# Films with (11-20) faces that contain oxygen and their electron affinity, ionisation energy, minimum direct gap and surface energy

For 7 films with (11-20) faces that contain oxygen, we compute the electron affinity, ionisation energy, minimum direct gap and surface energy with LDA, using SIESTA, and collect the results in the table below.

```
crystal          crystal structure   film  electron affinity (eV)  ionisation energy (eV)  minimum direct gap (eV)  surface energy (J/m²)
LiBiO3(11-20)                 R-3c  5.4 Å                     6.8                   7.062                    0.352                  1.232
In2CO(11-20)                 P-6m2  3.9 Å                     4.7                   4.939                    1.008                  0.955
LiNbO3(11-20)                  R3c  7.6 Å                     4.7                   7.300                    2.602                  1.570
ScInCdO4(11-20)                R3m  8.5 Å                     4.0                   5.637                    1.651                  1.308
MgZn3O4(11-20)                P3m1  6.4 Å                     3.9                   5.897                    2.044                  1.554
SrZrO2(11-20)                  R3m  5.5 Å                     2.0                   2.158                    0.243                  0.767
RbLiO(11-20)              P6_3/mmc  5.1 Å                     1.3                   2.537                    1.394                  0.669
```

The ionisation energy and the surface energy mostly rise together: a higher ionisation energy usually comes with a higher surface energy. LiBiO3(11-20) does not follow this trend. Its ionisation energy is higher than that of ScInCdO4(11-20) (7.062 eV against 5.637 eV), but its surface energy is lower (1.232 J/m² against 1.308 J/m²).